Here are 12 single layers. For each one we give the work function, mean nearest-neighbour distance and band gap, calculated with vdW-DF-C09 in SIESTA.

```
crystal    work function (eV)  mean nearest-neighbour distance (Å)  band gap (eV)
ZrWSe4                    5.8                                 2.60            0.0
HfWSe4                    5.8                                 2.60            0.0
TiWSe4                    5.7                                 2.55            0.0
InSbSe3                   5.6                                 2.78            0.0
LaTe3                     5.3                                 3.19            0.0
HfSnSe2S2                 6.0                                 2.62            0.0
Hf3SnS8                   6.4                                 2.55            0.0
SrSbSe2Br                 4.8                                 2.90            0.0
ZrSnSe3S                  5.9                                 2.62            0.0
TaSnSe4                   5.5                                 2.63            0.0
YCl                       4.7                                 2.75            0.0
NiSb2Te4                  4.3                                 2.86            0.0
```

The work function and the mean nearest-neighbour distance mostly move in opposite directions here. Where the work function is larger, the mean nearest-neighbour distance is usually smaller. The tendency does not always hold. For HfSnSe2S2 the work function is 6.0 eV, for TiWSe4 it is 5.7 eV. The mean nearest-neighbour distance of HfSnSe2S2 is 2.62 Å, which is larger than the 2.55 Å of TiWSe4. LaTe3 and YCl are another exception. LaTe3 has the larger work function (5.3 eV against 4.7 eV). Yet its mean nearest-neighbour distance is larger: 3.19 Å against 2.75 Å.